Computed mean nearest-neighbour distance and minimum direct gap of crystals of space group Pmn2_1

Calculations with VASP at the r2SCAN level supply the mean nearest-neighbour distance and minimum direct gap of the 13 crystals of space group Pmn2_1 assembled in the table. The column of mean atomic masses derives from the formulas and not from the calculations.

```
crystal    mean nearest-neighbour distance (Å)  minimum direct gap (eV)  mean atomic mass (u)
AlBP2                                    2.075                    0.890                  24.9
FeOF                                     1.935                    1.833                  30.3
SnSiO4                                   1.856                    2.851                  35.1
CdCu2GeS4                                2.295                    0.818                  55.0
MgCd2S3                                  2.493                    2.030                  57.6
SiGe2                                    2.410                    0.804                  57.8
Ag3PS4                                   2.228                    1.592                  60.4
GaAlAs2                                  2.454                    1.719                  61.6
Cu3PSe4                                  2.315                    0.360                  67.2
FePI                                     2.375                    0.900                  71.2
Ga2SbAs                                  2.499                    0.317                  84.0
CdHgS2                                   2.553                    0.621                  94.3
RuSbAs                                   2.528                    0.584                  99.3
```

In most of these crystals a higher mean atomic mass is matched by a larger mean nearest-neighbour distance, although this holds as a tendency rather than a rule. One pair that goes against it is Cu3PSe4 and MgCd2S3. Although Cu3PSe4 has the higher mean atomic mass, 67.2 u compared with 57.6 u, its mean nearest-neighbour distance of 2.315 Å is smaller than the 2.493 Å of MgCd2S3. Another case runs against the tendency. Although the mean atomic mass of SnSiO4 (35.1 u) is higher than that of AlBP2 (24.9 u), its mean nearest-neighbour distance, at 1.856 Å, is smaller than the 2.075 Å found for AlBP2. Of the crystals in the table, CdHgS2 has the largest mean nearest-neighbour distance, at 2.553 Å, while SnSiO4 has the smallest, at 1.856 Å.